**Results for crystals of space group Fm-3m that contain lead: minimum optical phonon frequency and lattice parameter a**

The table lists the minimum optical phonon frequency and lattice parameter a of 11 crystals of space group Fm-3m that contain lead, which we calculate with PBEsol in SIESTA.

\begin{tabular}{lrr}
\hline
crystal & min. optical phonon at Γ (cm⁻¹) & a (Å) \\
\hline
Rb2PbCl6 & -25.2 & 10.05 \\
Rb2PbClF6 & -74.6 & 9.48 \\
K2PbClF6 & -107.0 & 9.41 \\
Na2PbClF6 & -115.8 & 9.34 \\
YNbPb2O6 & -187.9 & 8.34 \\
Ba2TiPbO6 & -54.0 & 8.28 \\
CaMoPb2O6 & -191.6 & 8.24 \\
SrHf2PbO6 & -155.0 & 8.22 \\
TiSnPb2O6 & -131.4 & 8.03 \\
BaGe2PbO6 & 65.9 & 7.81 \\
Li3Pb & 204.9 & 6.64 \\
\hline
\end{tabular}

Of all entries, Li3Pb shows the highest minimum optical phonon frequency (204.9 cm⁻¹) and CaMoPb2O6 the lowest minimum optical phonon frequency (−191.6 cm⁻¹). Sorting by lattice parameter a leaves the minimum optical phonon frequency without a clear pattern.

We list imaginary phonon frequencies as negative numbers in the table. Where one appears, the structure is not stable in this form. These calculations leave open whether every crystal here can be made. Some of them exist only on paper.